The following table covers 7 crystals with the Heusler structure. Their density of states near the Fermi level, minimum optical phonon frequency and maximum zone-centre phonon frequency without LO shift are not measured values but results of WC calculations that I carried out with GPAW.

```
crystal  DOS within 0.2 eV of the Fermi level (states/eV per atom)  min. optical phonon at Γ (cm⁻¹)  max. phonon at Γ, no LO shift (cm⁻¹)
LiSc2Rh                                                       0.63                              151                                399.24
LiInAg2                                                       0.27                               92                                309.76
LiAl2Ni                                                       0.25                              217                                483.73
LiAl2Pt                                                       0.24                              192                                428.90
LiAl2Pd                                                       0.23                              194                                432.01
LiAl2Cu                                                       0.22                              182                                426.83
LiAg2Sb                                                       0.12                               81                                253.54
```

Across this set, the maximum zone-centre phonon frequency without LO shift gives no reliable indication of the density of states near the Fermi level. The density of states near the Fermi level is highest for LiSc2Rh and lowest for LiAg2Sb, with values of 0.63 states/eV per atom and 0.12 states/eV per atom.